Here we look at 15 hydrogen interstitials in crystals that contain oxygen. Their gap between filled and empty levels and maximum atomic spin moment were calculated in VASP 6.6.1 with PBEsol, and the table below shows the results.

```
crystal     crystal structure                                                                     defect  gap between filled and empty levels (eV)  max. spin moment of an atom (μB)
MnGeO3                    R-3                                           H interstitial, cell of 41 atoms                                       0.0                             4.391
Mg3MnO4                 Pm-3m                                           H interstitial, cell of 33 atoms                                       0.3                             4.236
Ca2Ti2MnO8               C2/m                                           H interstitial, cell of 27 atoms                                       0.1                             2.657
GeNi2O4                spinel                                           H interstitial, cell of 29 atoms                                       0.0                             1.504
NiP2O6                  P-31m                                           H interstitial, cell of 28 atoms                                       0.0                             1.456
NaCoO2                   R-3m                                           H interstitial, cell of 29 atoms                                       0.6                             0.817
Zr3TiO8                 I-42m                                           H interstitial, cell of 25 atoms                                       0.1                             0.483
LiNbO3                    R-3                                           H interstitial, cell of 41 atoms                                       0.4                             0.375
W3MoO12                    P4                                           H interstitial, cell of 33 atoms                                       0.1                             0.351
Al2O3                    R-3c                                           H interstitial, cell of 41 atoms                                       1.8                             0.332
Ti2SnO6                    C2                                           H interstitial, cell of 37 atoms                                       0.5                             0.315
LiCoO2                   R-3m                                           H interstitial, cell of 29 atoms                                       0.0                             0.277
ScAsO4               I4_1/amd                                           H interstitial, cell of 37 atoms                                       0.5                             0.228
Y2TeO6                    R-3                                           H interstitial, cell of 37 atoms                                       0.2                             0.219
AlInCu2O4                C2/m  H interstitial, −0.5% biaxial strain in the (001) plane, cell of 33 atoms                                       0.0                             0.195
```

If you compare the gap between filled and empty levels with the maximum atomic spin moment, you will not find a consistent pattern in this table.